### A survey of point defects in crystals that contain molybdenum by calculated change in volume per atom and density of states near the Fermi level

The table below collects the calculated change in volume per atom and density of states near the Fermi level of 11 point defects in crystals that contain molybdenum, obtained with HISS in the unnamed plane-wave code.

```
crystal	crystal structure	defect	change in volume (%)	DOS within 0.4 eV of the Fermi level (states/eV per atom)
MoSi2	I4/mmm	Ta-doped, cell of 27 atoms	0.99	0.13
Al5Mo	P6_322	Mn-doped, cell of 36 atoms	-1.10	0.16
MoP2	Cmc2_1	25% Ag	6.68	0.20
TaMoN	P4/nmm	V-doped, cell of 24 atoms	-1.17	0.22
MoP	WC type	Re-doped, cell of 36 atoms	-0.19	0.28
HfNb3Mo2N6	P3m1	16.7% O	4.01	0.30
Mo3Ge	Pm-3n	16.7% W	0.43	0.37
Mo	bcc	Ag-doped, cell of 32 atoms	0.21	0.41
Mo3Sn	Pm-3n	Ga-doped, cell of 32 atoms	-1.08	0.42
Ir3Mo	P6_3/mmc	Ag-doped, cell of 24 atoms	0.86	0.45
Mo2C	P-31m	B-doped, cell of 27 atoms	0.62	0.45
```

Across these crystals, the change in volume per atom does not follow the density of states near the Fermi level in any evident way.